Crystals that contain arsenic: calculated shear modulus, band gap, bulk modulus and Debye temperature

Calculations with r2SCAN in GPAW 26.7.0 have given us the shear modulus, band gap, bulk modulus and Debye temperature of 7 crystals that contain arsenic, which are set out in the table below.

<table>
<tr><th>crystal</th><th>shear modulus (GPa)</th><th>band gap (eV)</th><th>bulk modulus (GPa)</th><th>elastic Debye temperature (K)</th></tr>
<tr><td>Mg4AsBr3Cl2 (P-62m)</td><td>12.2</td><td>2.70</td><td>35.0</td><td>225.53</td></tr>
<tr><td>CsZn4AsP2 (P4/mmm)</td><td>26.5</td><td>0.46</td><td>42.3</td><td>270.89</td></tr>
<tr><td>Ga3SbAs2 (I-4m2)</td><td>41.9</td><td>0.50</td><td>66.1</td><td>316.24</td></tr>
<tr><td>AlGa3SbAs3 (R3m)</td><td>42.7</td><td>0.70</td><td>69.3</td><td>333.90</td></tr>
<tr><td>AlGa5As6 (P3m1)</td><td>46.8</td><td>1.10</td><td>74.9</td><td>356.33</td></tr>
<tr><td>Al2AsP (Pmn2_1)</td><td>48.1</td><td>1.74</td><td>83.2</td><td>470.44</td></tr>
<tr><td>BeSiAs2 (I-42d)</td><td>63.5</td><td>1.33</td><td>84.6</td><td>485.56</td></tr>
</table>

In this table the order by bulk modulus and the order by Debye temperature agree completely.